Calculations with LDA in Quantum ESPRESSO 7.5 gave the formation energy, lattice parameter c and volume per atom of 7 crystals of space group P31m. These values are collected in the table. The mean atomic mass comes from the formula alone. No calculation is needed for it.

| crystal | formation energy (eV/atom) | mean atomic mass (u) | c (Å) | volume per atom (Å³) |
|---|---|---|---|---|
| ScIn5N6 | -0.503 | 58.59 | 5.61 | 14.806 |
| AlGa2In3N6 | -0.568 | 49.58 | 5.43 | 12.841 |
| Al2GaIn3N6 | -0.712 | 46.02 | 5.42 | 12.704 |
| Sc2AlIn3N6 | -1.009 | 45.45 | 5.37 | 13.697 |
| AlIn3B2N6 | -0.401 | 39.76 | 5.23 | 10.795 |
| Al5GaN6 | -1.567 | 24.06 | 4.99 | 10.395 |
| B6AsP2N3 | -0.296 | 20.31 | 4.88 | 8.815 |

Every crystal has the same rank in mean atomic mass as in lattice parameter c.